## Mean nearest-neighbour distance and surface energy across films with (010) faces

These are calculated values, not measured ones: mean nearest-neighbour distance and surface energy for 12 films with (010) faces, computed with MACE-MPA-0 using MACE.

| crystal | crystal structure | film | mean nearest-neighbour distance (Å) | surface energy (J/m²) |
|---|---|---|---|---|
| Ca2CuO3(010) | Immm | 7.6 Å | 2.0569 | 1.0 |
| AgMo(010) | P2_1/m | 6.1 Å | 2.5721 | 1.6 |
| NbTe2(010) | C2/m | 7.2 Å | 2.7031 | 0.5 |
| Sr3P4(010) | Fdd2 | 4.3 Å | 2.5799 | 0.6 |
| ZrHfO4(010) | Pmmn | 7.1 Å | 2.0330 | 0.9 |
| GaPN2O(010) | Cm | 13.2 Å | 1.6468 | 1.6 |
| Al5CoNi(010) | Cm | 7.0 Å | 2.4282 | 1.2 |
| KScBr4(010) | Cmmm | 5.3 Å | 2.7659 | 0.0 |
| NiPtSi2(010) | Pmc2_1 | 11.7 Å | 2.3236 | 1.8 |
| NaCdSb(010) | Pnma | 7.1 Å | 2.9676 | 0.4 |
| Al2Ga3AsP4(010) | Cm | 7.8 Å | 2.3531 | 0.7 |
| ScInN2(010) | C2/m | 4.8 Å | 2.1557 | 2.0 |

The extremes of the surface energy are ScInN2(010) at 2.0 J/m² and KScBr4(010) at 0.0 J/m². There is a tendency for the surface energy to be lower where the mean nearest-neighbour distance is larger.

AgMo(010) has a larger mean nearest-neighbour distance than ZrHfO4(010) (2.5721 Å vs. 2.0330 Å), yet the surface energy of AgMo(010) is higher: 1.6 J/m² vs. 0.9 J/m². A close match in mean nearest-neighbour distance does not mean a close surface energy. AgMo(010) and Sr3P4(010) have 2.5721 Å and 2.5799 Å, but 1.6 J/m² and 0.6 J/m².